**Computed band gaps of crystals of two elements**

Here you will find calculated values of the band gaps for 14 crystals of two elements. The calculations were done with r2SCAN+D3(BJ) in GPAW. The calculations use structures that had first been relaxed with PBEsol. The column with the mean atomic mass is derived from the formula of each crystal rather than calculated.

\begin{tabular}{lrr}
\hline
crystal & band gap (eV) & mean atomic mass (u) \\
\hline
NaN3 (R-3m) & 4.44 & 16.25 \\
GeO2 (P3\_221) & 4.09 & 34.88 \\
CdTe (zinc blende) & 1.25 & 120.00 \\
CdSb2 (Pna2\_1) & 0.97 & 118.64 \\
LaIn3 (Cu3Au type) & 0.00 & 120.84 \\
SnO2 (P3\_221) & 2.31 & 50.24 \\
SrSe (rock salt) & 2.62 & 83.30 \\
GaIn2 (I4/mmm) & 0.00 & 99.79 \\
SiO2 (P3\_221) & 6.55 & 20.03 \\
AlSb (wurtzite) & 1.41 & 74.37 \\
ZnSe (zinc blende) & 1.94 & 72.18 \\
CdTe (wurtzite) & 1.30 & 120.00 \\
AlN (wurtzite) & 4.91 & 20.49 \\
Ga2O3 (C2/m) & 2.94 & 37.49 \\
\hline
\end{tabular}

The band gap decreases step by step along SiO2 6.55 eV, GeO2 4.09 eV, SnO2 2.31 eV, where one element is exchanged for the one below it in the same group. There is a tendency, with some exceptions, for the band gap to be smaller in crystals where the mean atomic mass is higher. CdTe (zinc blende) and GaIn2 go against this tendency. The mean atomic mass of CdTe (zinc blende) (120.00 u) is higher than that of GaIn2 (99.79 u), yet its band gap (1.25 eV) is larger than the band gap of GaIn2 (0.00 eV). Among the crystals, 4 contain oxygen. Their mean band gap is 3.97 eV, compared with 1.88 eV for the others.